# Table of surface energy and work function for films with (110) faces

The table lists the surface energy and work function of 14 films with (110) faces, as calculated with PBE in VASP 6.6.1.

```
crystal          crystal structure    film  surface energy (J/m²)  work function (eV)
MnNi2Si(110)               Heusler   4.0 Å                  1.464                 4.3
HfN(110)                 rock salt  12.8 Å                  2.688                 3.8
Ga4Ni3(110)                   C2/m  10.9 Å                  1.123                 4.3
MnAlAu2(110)               Heusler   6.8 Å                  0.964                 4.5
ZrN(110)                 rock salt   6.5 Å                  2.620                 3.0
Fe(110)                        bcc  22.0 Å                  2.449                 4.8
W(110)                         bcc  11.3 Å                  3.270                 4.8
Al3Co(110)                  P4/mmm   9.7 Å                  1.598                 4.5
BaSrPt2Sb6(110)               Amm2   8.0 Å                  0.298                 3.7
TaC(110)                 rock salt   6.3 Å                  3.238                 4.2
GdZn(110)                CsCl type   7.7 Å                  0.952                 3.4
Li2CuGe(110)                 F-43m   6.4 Å                  0.892                 3.9
CdAuSb(110)           half-Heusler  11.8 Å                  0.457                 4.5
NiPdSi(110)           half-Heusler   5.9 Å                  1.209                 4.7
```

In the present data, the work function and the surface energy are not related in any evident way.